Gathered in the table are 7 sheets that contain sulfur, together with their effective hole mass, electron affinity, effective electron mass and energy above the bulk as calculated with GPAW using r2SCAN+D3(BJ).

```
crystal          form  hole mass (mₑ)  electron affinity (eV)  electron mass (mₑ)  energy above the bulk (J/m²)
WS2          2 layers            0.95                     4.0                0.30                          0.47
Hf2Se3S  single layer            0.21                     5.0                0.38                          0.32
SnS2         5 layers            2.66                     5.2                0.39                          0.29
GeSn3S8  single layer            0.43                     5.4                0.39                          0.28
Hf3SeS5  single layer            0.26                     5.0                0.44                          0.32
Hf2SnS6  single layer            0.44                     5.5                0.47                          0.30
PtSnS4       2 layers            0.45                     5.1                0.49                          0.33
```

Taken together, the entries show the energy above the bulk falling as the electron affinity grows in most cases, so that a larger electron affinity mostly goes with a lower energy above the bulk. A counterexample is provided by PtSnS4, whose electron affinity is larger than that of Hf2Se3S (5.1 eV against 5.0 eV) while its energy above the bulk is higher (0.33 J/m² against 0.32 J/m²). The energy above the bulk spans the range from 0.28 J/m² for GeSn3S8 to 0.47 J/m² for WS2.